## Surface energy, density of states near the Fermi level and mean nearest-neighbour distance of films that contain titanium

We calculated the surface energy, density of states near the Fermi level and mean nearest-neighbour distance of 12 films that contain titanium with PBEsol in the unnamed code. The table gives the values.

```
crystal           crystal structure    film  surface energy (J/m²)  DOS within 0.2 eV of the Fermi level (states/eV per atom)  mean nearest-neighbour distance (Å)
Ti3Cr2N5(100)                  C2/m  17.0 Å                  2.695                                                        0.4                                 1.97
Ti2CN(010)                     C2/m   7.5 Å                  3.469                                                        0.4                                 2.04
TiNbCN(11-20)                   R3m   4.6 Å                  3.269                                                        0.5                                 2.08
TiTaC2(11-20)                  R-3m   9.3 Å                  3.919                                                        0.4                                 2.12
Hf3TiC4(110)                 P4/mmm   6.8 Å                  1.920                                                        0.2                                 2.20
TiVSi2Ge2(110)                 F222   6.2 Å                  1.893                                                        0.6                                 2.43
TiSe(11-20)               NiAs type   6.7 Å                  1.123                                                        0.8                                 2.47
TiWSi2Ge2(110)                 F222   6.2 Å                  2.147                                                        0.6                                 2.50
TiW(100)                       Cmmm   6.3 Å                  3.007                                                        1.7                                 2.62
Ti3Nb3Bi2(10-10)                R32   6.5 Å                  1.726                                                        1.0                                 2.72
MgTi(110)                 CsCl type  11.8 Å                  1.411                                                        1.5                                 2.84
Ti2In5(100)                  P4/mbm   9.9 Å                  1.279                                                        1.0                                 2.88
```

The highest surface energy in the table was found for TiTaC2(11-20) (3.919 J/m²), the lowest surface energy for TiSe(11-20) (1.123 J/m²). The surface energy and the mean nearest-neighbour distance mostly ran in opposite directions: crystals with a higher surface energy generally showed a smaller mean nearest-neighbour distance.

Comparing TiTaC2(11-20) with Ti3Cr2N5(100) went against the tendency: the surface energy of TiTaC2(11-20) was higher (3.919 J/m² against 2.695 J/m²), yet its mean nearest-neighbour distance was larger (2.12 Å against 1.97 Å). The 4 crystals that contain carbon had a mean surface energy of 3.144 J/m², against 1.910 J/m² for the remaining crystals.